### Table of density and volume per atom for crystals that contain antimony

The table below lists the density and volume per atom of 15 crystals that contain antimony, as calculated with rev-vdW-DF2 in Quantum ESPRESSO. The mean atomic mass did not come from the calculations. It was obtained directly from the formula of each crystal.

| crystal | structure | density (g/cm³) | mean atomic mass (u) | volume per atom (Å³) |
|---|---|---|---|---|
| W2SbP2 | P6_3/mmc | 10.85 | 110 | 16.874 |
| WSbI | P-6m2 | 9.90 | 144 | 24.185 |
| Nb3Sb | Pm-3n | 9.09 | 100 | 18.288 |
| V3Sb | Pm-3n | 7.76 | 69 | 14.688 |
| BiSbTe3 | P2_1/m | 6.99 | 143 | 33.880 |
| GaSb | P4/nmm | 6.70 | 96 | 23.728 |
| Bi2Sb2Te3S3 | Cm | 6.49 | 114 | 29.160 |
| Ti3Sb | Pm-3n | 6.34 | 66 | 17.369 |
| GaSbTeSe2 | R3m | 6.09 | 95 | 25.998 |
| Al2TlSbC | P4mm | 5.74 | 78 | 22.698 |
| CoSbH3 | Cmcm | 5.66 | 37 | 10.790 |
| ScGeSbSe4 | R3m | 5.29 | 79 | 24.882 |
| SiSbTe2S | P1 | 4.89 | 87 | 29.677 |
| ScGe2SbS5 | P3m1 | 4.08 | 52 | 21.343 |
| B3SbN2 | P-6m2 | 3.51 | 30 | 14.366 |

On the whole, where the density was higher, the mean atomic mass was higher too. Compared with GaSbTeSe2, V3Sb had a higher density, 7.76 g/cm³ against 6.09 g/cm³, and yet a lower mean atomic mass, 69 u against 95 u, contrary to the tendency. GaSbTeSe2 was the less dense of the two even though its atoms were heavier than those of V3Sb. The reason was that they took up more room, with a volume per atom of 25.998 Å³ against 14.688 Å³.